Density and volume per atom of crystals of space group P4mm that contain phosphorus

Calculations with PBE in VASP 6.6.1 give the density and volume per atom of 12 crystals of space group P4mm that contain phosphorus, collected in the table below. Mean atomic mass comes straight from the formula rather than from the calculations.

```
crystal    density (g/cm³)  volume per atom (Å³)  mean atomic mass (u)
B5P                   1.75                 13.47                 14.17
Na3ScTlP3             2.86                 29.84                 51.40
ScB2P3                3.47                 12.71                 26.58
SiP7                  2.73                 18.65                 30.61
Al2GaP3               3.51                 17.08                 36.10
Al3Sb2P               4.54                 21.65                 59.24
Al2GaP2               3.09                 19.97                 37.13
AlB2P3                2.66                 14.71                 23.59
DyGe3P                6.42                 21.29                 82.27
Ga3InP2               4.72                 22.65                 64.32
InP2N3                4.78                 12.68                 36.46
InP                   4.53                 26.72                 72.90
```

Looking at density alone, DyGe3P leads with 6.42 g/cm³, and B5P trails with 1.75 g/cm³. By and large, the higher the density, the higher the mean atomic mass. Al2GaP3 and Na3ScTlP3 go against this tendency. Al2GaP3 has the higher density (3.51 g/cm³ against 2.86 g/cm³), yet its mean atomic mass is lower than that of Na3ScTlP3: 36.10 u compared with 51.40 u. Despite the heavier atoms of Na3ScTlP3, its density falls below that of Al2GaP3. The reason is that each of its atoms takes up 29.84 Å³, compared with 17.08 Å³ for Al2GaP3. Likewise, the density of InP2N3 is higher than that of InP, 4.78 g/cm³ compared with 4.53 g/cm³, and still its mean atomic mass is lower: 36.46 u for InP2N3, 72.90 u for InP. Roomier packing explains it. In InP the volume per atom is 26.72 Å³, while in InP2N3 it is 12.68 Å³, so InP ends up less dense despite its heavier atoms. The 3 crystals that contain boron have a mean density of 2.63 g/cm³, the others one of 4.13 g/cm³. Take Ga3InP2 and InP2N3. Their densities almost coincide at 4.72 g/cm³ and 4.78 g/cm³, but their mean atomic masses, 64.32 u and 36.46 u, are clearly apart. Measured volumes are usually a bit smaller than those from PBE, so its densities tend to be slightly low.